We collect here the maximum atomic spin moment and gap between filled and empty levels of 16 point defects in crystals that contain chlorine. PBE+D3(BJ) calculations in GPAW provide every value.

\begin{tabular}{lrrrr}
\hline
crystal & crystal structure & defect & max. spin moment of an atom (μB) & gap between filled and empty levels (eV) \\
\hline
Mg3Cl5F & P3m1 & F vacancy, cell of 35 atoms & 0.0 & 0.399 \\
AlCl3 & C2/m & Cl vacancy (site 1 of 2), −1.5\% biaxial strain in the (001) plane, cell of 31 atoms & 0.1 & 1.156 \\
SbI3Cl8 & P-1 & 16.7\% Se & 0.2 & 0.099 \\
Zn2NCl & P3m1 & Zn vacancy (3-fold site), +2\% biaxial strain in the (0001) plane, cell of 35 atoms & 0.2 & 0.176 \\
HfCl4 & P2/c & Cl vacancy (2-fold site), cell of 29 atoms & 0.3 & 1.001 \\
MgZnCl4 & P2/m & Cl vacancy (next to 1 Mg and 2 Zn), cell of 23 atoms & 0.3 & 0.424 \\
LiCl & Immm & Se-doped, +1.6\% biaxial strain in the (110) plane, cell of 32 atoms & 0.3 & 0.224 \\
MgCl2 & R-3m & 6.25\% Se, +2\% biaxial strain in the (0001) plane & 0.3 & 0.178 \\
NbCl4 & C2/m & S-doped, cell of 30 atoms & 0.4 & 0.294 \\
ZrHfCl8 & P2 & S-doped, cell of 30 atoms & 0.4 & 0.781 \\
TiAsCl & P3m1 & As vacancy, +1\% biaxial strain in the (0001) plane, cell of 26 atoms & 0.5 & 0.065 \\
NbS2Cl2 & C2/m & Nb interstitial, cell of 31 atoms & 0.6 & 0.000 \\
NiCl2 & R-3m & 7.14\% Se, −4.5\% biaxial strain in the (0001) plane & 1.4 & 0.000 \\
CuHClF & R3m & Co-doped, −1\% biaxial strain in the (0001) plane, cell of 32 atoms & 1.8 & 0.060 \\
CrAlCl2O2 & Pmm2 & 25\% N & 2.4 & 0.000 \\
MnCl2 & P4\_2/nmc & In-doped, cell of 24 atoms & 4.2 & 0.000 \\
\hline
\end{tabular}

- On the whole, the maximum atomic spin moment falls as the gap between filled and empty levels rises: where the gap between filled and empty levels is larger, the maximum atomic spin moment is mostly smaller.
- One exception involves S-doped ZrHfCl8 and SbI3Cl8 with 16.7% Se. Although S-doped ZrHfCl8 has the larger gap between filled and empty levels, with 0.781 eV against 0.099 eV, its maximum atomic spin moment of 0.4 μB is larger than that of SbI3Cl8 with 16.7% Se, 0.2 μB.
- At the top of the range in maximum atomic spin moment stands In-doped MnCl2 with 4.2 μB. At the bottom stands the F vacancy in Mg3Cl5F with 0.0 μB.